# Calculated lattice parameter a and band gap of crystals of space group P-43m that contain arsenic

This section reports the lattice parameter a and band gap of 15 crystals of space group P-43m that contain arsenic. The values were calculated with the unnamed plane-wave code, using PBE. Unlike the other columns, the mean atomic mass is obtained directly from the composition.

| crystal | a (Å) | mean atomic mass (u) | band gap (eV) |
|---|---|---|---|
| GaAl3As4 | 5.73 | 56.29 | 1.03 |
| Zn4Cu4AsP3 | 5.74 | 56.96 | 0.00 |
| In4SbAs3 | 6.30 | 100.73 | 0.00 |
| In4Sb3As | 6.53 | 112.44 | 0.00 |
| NaSc3HgAs4 | 6.29 | 73.13 | 0.60 |
| Al3BAs4 | 5.51 | 48.93 | 0.54 |
| Ga4SbAs3 | 5.87 | 78.18 | 0.00 |
| Si3As4 | 5.37 | 54.85 | 0.43 |
| Ti4Co4SbAs3 | 5.68 | 64.48 | 1.20 |
| Ga4Sb3As | 6.10 | 89.89 | 0.00 |
| Ge3As4 | 5.52 | 73.94 | 0.19 |
| Ga3AlAs4 | 5.74 | 66.98 | 0.54 |
| Mg3Cd3As4 | 6.32 | 70.98 | 0.00 |
| Ti4Co4Sb3As | 5.83 | 72.28 | 1.10 |
| In4As3P | 6.13 | 89.38 | 0.00 |

Of the crystals listed, In4Sb3As has the largest lattice parameter a, 6.53 Å, and Si3As4 has the smallest lattice parameter a, 5.37 Å. In general, the lattice parameter a is larger where the mean atomic mass is higher. This does not hold for Ga4SbAs3 compared with Mg3Cd3As4. With a higher mean atomic mass, 78.18 u versus 70.98 u, Ga4SbAs3 nonetheless has a smaller lattice parameter a, 5.87 Å versus 6.32 Å. A tendency of PBE to give band gaps smaller than measured ones is to be expected.